**Crystals of space group P-42m: density, lattice parameter a and formation energy**

12 crystals of space group P-42m were calculated with LAK in VASP 6.6.1. The table gives their density, lattice parameter a and formation energy.

| crystal | density (g/cm³) | a (Å) | formation energy (eV/atom) |
|---|---|---|---|
| Ga4Sb2AsP | 4.96 | 5.941 | −0.347 |
| In4SbAsP2 | 4.97 | 6.200 | −0.387 |
| In4SbAs2P | 5.12 | 6.284 | −0.394 |
| Ga4SbAs2P | 4.87 | 5.832 | −0.413 |
| LiTaCu2Te4 | 5.58 | 6.069 | −0.494 |
| LiTaCu2Se4 | 5.07 | 5.756 | −0.820 |
| LiVCu2S4 | 2.96 | 5.445 | −0.982 |
| LiTaCu2S4 | 3.92 | 5.579 | −1.021 |
| Li2VCuS4 | 2.24 | 5.924 | −1.156 |
| ZrHf2MoO8 | 8.38 | 5.085 | −3.423 |
| ZrHf2SiO8 | 7.89 | 5.021 | −3.646 |
| ZrHf2TiO8 | 7.87 | 5.075 | −3.745 |

The lattice parameter a is largest for In4SbAs2P at 6.284 Å and smallest for ZrHf2SiO8 at 5.021 Å. A larger lattice parameter a tends to go with a higher formation energy in this set. In4SbAs2P and Ga4Sb2AsP go against this: In4SbAs2P has the larger lattice parameter a (6.284 Å against 5.941 Å), yet its formation energy is lower, −0.394 eV/atom against −0.347 eV/atom. The series LiTaCu2S4 5.579 Å, LiTaCu2Se4 5.756 Å, LiTaCu2Te4 6.069 Å shows the lattice parameter a rising steadily down the group.